### Table of volume per atom and minimum optical phonon frequency for crystals of space group Pm

Listed are 12 crystals of space group Pm with their volume per atom and minimum optical phonon frequency, as calculated with r2SCAN in the unnamed code.

| crystal | volume per atom (Å³) | min. optical phonon at Γ (cm⁻¹) |
|---|---|---|
| Si5GeN8 | 10.7 | 161 |
| Ga7BN8 | 10.6 | 147 |
| Al5B3N8 | 8.7 | 128 |
| Al5In3N8 | 12.2 | 82 |
| Mg2ZnCdO4 | 12.8 | 80 |
| Al4SeS3 | 24.0 | 73 |
| Al4SbAsP2 | 23.2 | 64 |
| Ga7BAs8 | 21.4 | 63 |
| Ga4SbAsP2 | 22.9 | 49 |
| Zn4Te3Se | 27.1 | 44 |
| In4SbAsP2 | 28.7 | 35 |
| Ba2SrTi3O9 | 12.7 | -56 |

The highest minimum optical phonon frequency, 161 cm⁻¹, belongs to Si5GeN8, the lowest, -56 cm⁻¹, to Ba2SrTi3O9. The minimum optical phonon frequency broadly runs against the volume per atom: crystals whose volume per atom is larger mostly have a lower minimum optical phonon frequency. The tendency does not hold for Al4SeS3 and Ba2SrTi3O9: the volume per atom of Al4SeS3 is larger (24.0 Å³ against 12.7 Å³), while its minimum optical phonon frequency is higher (73 cm⁻¹ against -56 cm⁻¹). The volume per atom of Mg2ZnCdO4 (12.8 Å³) is close to that of Ba2SrTi3O9 (12.7 Å³), while the minimum optical phonon frequency is 80 cm⁻¹ and -56 cm⁻¹ respectively.

Negative values among the tabulated phonon frequencies correspond to imaginary modes, meaning that the structure in this form is not stable.